Table of band gaps for crystals of two elements

For 8 crystals of two elements the calculated band gaps are given below. The calculations used LDA+SOC and were run in FLEUR. The structures used here come from earlier relaxations with PBE+D3(BJ). The mean atomic mass column comes from the formulas, not from the calculations.

<table>
<tr><th>crystal</th><th>structure</th><th>mean atomic mass (u)</th><th>band gap (eV)</th></tr>
<tr><td>Bi2Te3</td><td>R-3m</td><td>160</td><td>0.2</td></tr>
<tr><td>SnSe2</td><td>CdI2 type</td><td>92</td><td>0.2</td></tr>
<tr><td>PtS2</td><td>CdI2 type</td><td>86</td><td>0.0</td></tr>
<tr><td>MoSe2</td><td>P6_3/mmc</td><td>85</td><td>0.7</td></tr>
<tr><td>SnS2</td><td>CdI2 type</td><td>61</td><td>1.0</td></tr>
<tr><td>NbS2</td><td>R-3m</td><td>52</td><td>0.0</td></tr>
<tr><td>ZrS2</td><td>CdI2 type</td><td>52</td><td>0.5</td></tr>
<tr><td>VS2</td><td>CdI2 type</td><td>38</td><td>0.0</td></tr>
</table>

Although PtS2 and MoSe2 share nearly the same mean atomic mass (86 u, 85 u), they differ clearly in band gap (0.0 eV, 0.7 eV). Sorting by mean atomic mass does not bring the band gaps into any recognisable order.